# Crystals that contain platinum: calculated net spin moment per atom and degree of spin polarisation near the Fermi level

The following table contains calculated values of the net spin moment per atom and degree of spin polarisation near the Fermi level for 18 crystals that contain platinum. The calculations were performed in GPAW 26.7.0 with PBEsol. Structural relaxation was carried out in advance with PBE, not with the method used for the values reported here. The calculations say nothing about whether these crystals can be made, and some of them have so far existed only on paper.

| crystal | structure | net moment per atom (μB) | degree of spin polarisation (%) |
|---|---|---|---|
| MnInPt | P6_3/mmc | 1.306 | 35.2 |
| FeNiPtW | P4mm | 0.827 | 36.4 |
| Ni2Pt | CdI2 type | 0.537 | 75.7 |
| NiPt2Rh | P3m1 | 0.452 | 27.4 |
| NiCu3Pt2 | P-3m1 | 0.143 | 49.7 |
| CoCu6Pt | P-6m2 | 0.196 | 63.5 |
| Fe2Co3Pt3 | Pmmm | 1.517 | 55.3 |
| CoCuPt | P3m1 | 0.657 | 62.5 |
| Fe3NiPdPt | Pmm2 | 1.654 | 47.2 |
| FeCoPt2 | I-4m2 | 1.361 | 54.6 |
| AlFeNiPt | F-43m | 0.834 | 57.3 |
| Fe5Pd3Pt2 | R-3m | 1.717 | 78.8 |
| Fe5Pt2Ru | Cmmm | 1.612 | 1.2 |
| FeNiPt2 | P4/mmm | 1.198 | 52.4 |
| MnGaPtOs | F-43m | 0.994 | 79.5 |
| FeNiPtMo | P4mm | 0.839 | 32.0 |
| Fe2Pd3Pt3 | P-4m2 | 1.083 | 36.3 |
| FeNi4Pd2Pt | P4mm | 0.803 | 59.8 |

The net spin moment per atom ranges from 0.143 μB for NiCu3Pt2 to 1.717 μB for Fe5Pd3Pt2. The degree of spin polarisation near the Fermi level and the net spin moment per atom of these crystals do not appear to be related in any clear way. The degree of spin polarisation near the Fermi level is nearly the same for Fe5Pd3Pt2 and MnGaPtOs (78.8 % and 79.5 %), but their net spin moments per atom differ clearly, at 1.717 μB and 0.994 μB.